### Elastic constant C13, mean nearest-neighbour distance, elastic constant C11 and elastic constant C44 for a set of crystals of two elements

The table lists elastic constant C13, mean nearest-neighbour distance, elastic constant C11 and elastic constant C44 for 8 crystals of two elements, calculated with MACE-MPA-0 in MACE.

| crystal | structure | C13 (GPa) | mean nearest-neighbour distance (Å) | C11 (GPa) | C44 (GPa) |
|---|---|---|---|---|---|
| Y3Ag2 | P4/mbm | 41 | 3.10 | 57.46 | 21 |
| Ge3Sn | P-4m2 | 46 | 2.54 | 93.60 | 34 |
| Th2Pd | I4/mcm | 59 | 3.07 | 114.30 | 31 |
| Si11Sn | P3m1 | 39 | 2.40 | 136.44 | 36 |
| AgAu | P4/mmm | 92 | 2.93 | 145.13 | 37 |
| MgO | wurtzite | 89 | 1.99 | 204.23 | 56 |
| MnFe2 | I4/mmm | 74 | 2.46 | 246.41 | 133 |
| Co5Pd3 | P-6m2 | 101 | 2.52 | 292.68 | 51 |

Y3Ag2 has the largest mean nearest-neighbour distance, at 3.10 Å. MgO has the smallest, at 1.99 Å. The data show a tendency for elastic constant C44 to decrease as mean nearest-neighbour distance increases: entries with a larger mean nearest-neighbour distance mostly have a lower elastic constant C44. Co5Pd3 and Si11Sn do not follow this tendency. Co5Pd3 has the larger mean nearest-neighbour distance (2.52 Å against 2.40 Å), but its elastic constant C44 is higher (51 GPa against 36 GPa).